Table entries give the volume per atom and density for 9 crystals of space group Pmm2 that contain platinum. These values come from PET-OMat-S calculations carried out in UPET. Mean atomic masses are taken from the formula of each crystal.

| crystal | volume per atom (Å³) | mean atomic mass (u) | density (g/cm³) |
|---|---|---|---|
| LaPt2GeSn | 21.6 | 144 | 11.1 |
| Zn3Pt3Bi2 | 19.0 | 150 | 13.1 |
| PdPtS2 | 19.2 | 91 | 7.9 |
| FeNiPt2 | 13.8 | 126 | 15.2 |
| Zn3Pt3Sb2 | 17.7 | 128 | 12.0 |
| Fe3CoNi4Pt4 | 12.8 | 103 | 13.4 |
| Zn3Pt3As2 | 16.1 | 116 | 12.0 |
| Co2NiCuPt2 | 12.8 | 105 | 13.7 |
| Ni2Pt2WMo3 | 14.4 | 122 | 14.1 |

Where the volume per atom is larger, the density is mostly lower. The tendency does not hold for Ni2Pt2WMo3 and Fe3CoNi4Pt4: Ni2Pt2WMo3 has the larger volume per atom, 14.4 Å³ against 12.8 Å³, but a higher density, 14.1 g/cm³ against 13.4 g/cm³.

A larger volume per atom does not make Ni2Pt2WMo3 less dense than Fe3CoNi4Pt4. The atoms of Ni2Pt2WMo3 are heavier on average, 122 u compared with 103 u. Because density is mean atomic mass over volume per atom, the heavier atoms lead to the higher density. The mean volume per atom is 13.5 Å³ for the 4 crystals that contain nickel. It is 18.7 Å³ for all other crystals in the table.

Whether each of these crystals can actually be made is not shown by such calculations. Some are known only on paper.